Worked example with point defects in crystals that contain silicon and their gap between filled and empty levels and maximum atomic spin moment

In this example we computed the gap between filled and empty levels and maximum atomic spin moment of 9 point defects in crystals that contain silicon. Every calculation used PBEsol and was run in VASP 6.6.1.

| crystal | crystal structure | defect | gap between filled and empty levels (eV) | max. spin moment of an atom (μB) |
|---|---|---|---|---|
| Ti2Pt2SiGe | R3m | Ti-on-Pt antisite (next to 1 Ge, 3 Si and 4 Ti), cell of 24 atoms | 0.000 | 1.1 |
| Mg2SiSnO6 | R3 | Cu-doped, cell of 40 atoms | 0.000 | 0.6 |
| LuScSi2O7 | C2 | Cl-doped, cell of 33 atoms | 0.358 | 0.3 |
| SiO2 | C2/c | Ag-doped, cell of 24 atoms | 0.318 | 0.3 |
| SiGe3O8 | C2 | 12.5% Cl | 0.425 | 0.3 |
| SiGeO4 | P2_1/c | Ag-doped, cell of 36 atoms | 0.304 | 0.4 |
| SnSiO4 | C222_1 | 6.25% P | 1.035 | 0.4 |
| CdCu2SiSe4 | I-4 | 25% Mn | 0.000 | 3.8 |
| Mg2SiGeO6 | R3 | Au-doped, cell of 40 atoms | 0.000 | 0.5 |

Next we compared the gap between filled and empty levels with the maximum atomic spin moment. Crystals with a larger gap between filled and empty levels mostly had a smaller maximum atomic spin moment, though not in every case. Not all crystals followed this. Compared with Ag-doped SiO2, SnSiO4 with 6.25% P had a larger gap between filled and empty levels, 1.035 eV against 0.318 eV, and still a larger maximum atomic spin moment, 0.4 μB against 0.3 μB.